Crystals that contain vanadium: calculated longitudinal speed of sound, mean nearest-neighbour distance and transverse speed of sound

The following table reports calculated values of the longitudinal speed of sound, mean nearest-neighbour distance and transverse speed of sound for 9 crystals that contain vanadium, obtained at the MACE-MPA-0 level in MACE.

| crystal | longitudinal speed of sound (km/s) | mean nearest-neighbour distance (Å) | transverse speed of sound (km/s) |
|---|---|---|---|
| ScVAl2 (Pmmm) | 6.8 | 2.72 | 3.706 |
| VWC2 (P-3m1) | 8.2 | 2.15 | 4.456 |
| VNi3Si4 (Pm) | 6.3 | 2.34 | 3.241 |
| VSiGe (Fdd2) | 7.2 | 2.52 | 4.289 |
| VSnO4 (P-42_1m) | 7.5 | 1.96 | 3.920 |
| VTl3SeS3 (R3m) | 2.5 | 2.52 | 1.275 |
| VS (I4_1md) | 7.3 | 2.36 | 4.105 |
| MgVO3 (Cmcm) | 7.2 | 1.86 | 3.447 |
| TaVC2 (P-6m2) | 7.4 | 2.08 | 4.064 |

Taken together, the entries show the longitudinal speed of sound growing with the transverse speed of sound in most cases, so that a higher transverse speed of sound mostly goes with a higher longitudinal speed of sound. One pair that goes against it is VSiGe and VSnO4. Although VSiGe has the higher transverse speed of sound, 4.289 km/s compared with 3.920 km/s, its longitudinal speed of sound of 7.2 km/s is lower than the 7.5 km/s of VSnO4. VTl3SeS3 has the lowest transverse speed of sound in the table, 1.275 km/s, whereas that of VWC2, 4.456 km/s, is the highest.